I ran PBE calculations in CP2K 2026.2 for 12 crystals that contain selenium, and the table gives their effective electron mass, formation energy and band gap. Mean atomic masses are taken from the formulas and are not calculated results.

| crystal | electron mass (mₑ) | formation energy (eV/atom) | mean atomic mass (u) | band gap (eV) |
|---|---|---|---|---|
| Ca3Se2S (P3m1) | 0.58 | -1.970 | 51.7 | 2.00 |
| RbAgSe (I4/mmm) | 0.41 | -0.672 | 90.8 | 1.45 |
| WSe3 (P4/ncc) | 0.70 | -0.094 | 105.2 | 0.60 |
| Mg6TeSe5 (P3m1) | 0.18 | -1.124 | 55.7 | 1.39 |
| SrTiSeO2 (Pmm2) | 0.47 | -2.378 | 49.3 | 1.21 |
| RbKSeBr6 (P4_2/mmc) | 0.41 | -1.053 | 75.9 | 1.61 |
| CdPbTeSe (P3m1) | 0.34 | -0.447 | 131.5 | 0.68 |
| NaBiSeS (R3m) | 0.20 | -0.752 | 85.8 | 1.26 |
| Zn5CdSe2S4 (P3m1) | 0.13 | -0.762 | 60.5 | 1.25 |
| ScAlGaInSe6 (R3) | 0.12 | -0.828 | 73.0 | 0.77 |
| Zn6Hg2SeS7 (P3m1) | 0.11 | -0.602 | 68.6 | 0.73 |
| Na3PSe2S2 (Fmm2) | 0.66 | -0.827 | 40.3 | 1.51 |

Of the crystals in the table, WSe3 has the highest formation energy, at -0.094 eV/atom, and SrTiSeO2 has the lowest formation energy, at -2.378 eV/atom. Where the mean atomic mass is higher, the formation energy is mostly higher too. Against this trend, Mg6TeSe5 has a formation energy of -1.124 eV/atom, which is lower than the -0.827 eV/atom of Na3PSe2S2, although its mean atomic mass of 55.7 u is higher than the 40.3 u of Na3PSe2S2. I found a further exception in RbKSeBr6 and Zn5CdSe2S4. The mean atomic mass of RbKSeBr6 is higher (75.9 u versus 60.5 u for Zn5CdSe2S4), but its formation energy is lower than that of Zn5CdSe2S4 (-1.053 eV/atom versus -0.762 eV/atom). As a rule, PBE gives band gaps smaller than those found by measurement.